## Minimum direct gaps of crystals that contain gallium

For 12 crystals that contain gallium we calculated the minimum direct gaps with PW91 in FLEUR MaX-R8.1, and the results are gathered in the table below. The geometries were taken from an earlier relaxation with PBE. The mean atomic mass is included for reference and is fixed by the formula, not by any calculation.

| crystal | structure | minimum direct gap (eV) | mean atomic mass (u) |
|---|---|---|---|
| GaAl3N4 | P-43m | 3.3 | 25.84 |
| ScGa3O6 | R3 | 3.2 | 35.01 |
| GaAlN2 | P-4m2 | 2.7 | 31.18 |
| GaN | rock salt | 2.4 | 41.87 |
| AlGaCu2O4 | P-3m1 | 1.9 | 35.97 |
| Sc3GaN4 | P-43m | 1.9 | 32.58 |
| GaAlP2 | P-4m2 | 1.7 | 39.66 |
| GaAlP2 | P3m1 | 1.5 | 39.66 |
| YGa2N3 | P-3m1 | 1.4 | 45.06 |
| GaBP2 | P-4m2 | 0.8 | 35.62 |
| Ga4As3P | I-42m | 0.4 | 66.83 |
| SrGaSnH | P3m1 | 0.3 | 69.27 |

The largest minimum direct gap in the table belongs to GaAl3N4 (3.3 eV), and the smallest to SrGaSnH (0.3 eV). As a rule of thumb for this table, a larger minimum direct gap goes along with a lower mean atomic mass, though not in every case. The tendency does not hold for GaN and GaBP2. Although the minimum direct gap of GaN is larger (2.4 eV against 0.8 eV), its mean atomic mass is higher than that of GaBP2 (41.87 u against 35.62 u). Averaged over the 4 crystals that contain phosphorus, the minimum direct gap is 1.1 eV, compared with 2.1 eV for the rest.